The band gaps of 8 crystals that contain oxygen were calculated with PBE in VASP and are tabulated below. Structural relaxation preceded the calculations and was done with PBEsol. Unlike the other quantities, the mean atomic mass is taken from the formula rather than calculated.

| crystal | structure | mean atomic mass (u) | band gap (eV) |
|---|---|---|---|
| MgZnHgO3 | P3m1 | 56.4 | 0.000 |
| Sr2RuSnO6 | I4/m | 49.1 | 0.000 |
| Ba2Zr2Ni3O8 | I4/mmm | 50.7 | 0.000 |
| RuBiO3 | R3m | 71.6 | 0.000 |
| Sr2TaAlO6 | P4/mmm | 47.9 | 1.125 |
| Zr3HfO8 | R-3m | 48.3 | 3.446 |
| ZrHf2O6 | Immm | 60.5 | 3.602 |
| HfO2 | Pbca | 70.2 | 4.059 |

The band gap averages 3.702 eV among the 3 crystals that contain hafnium and 0.225 eV among the rest. The mean atomic mass of these crystals shows no clear dependence on their band gap. Calculated with PBE, band gaps usually fall below the measured values. Whether each of these crystals can be made is not shown by such calculations. Some of them exist only on paper.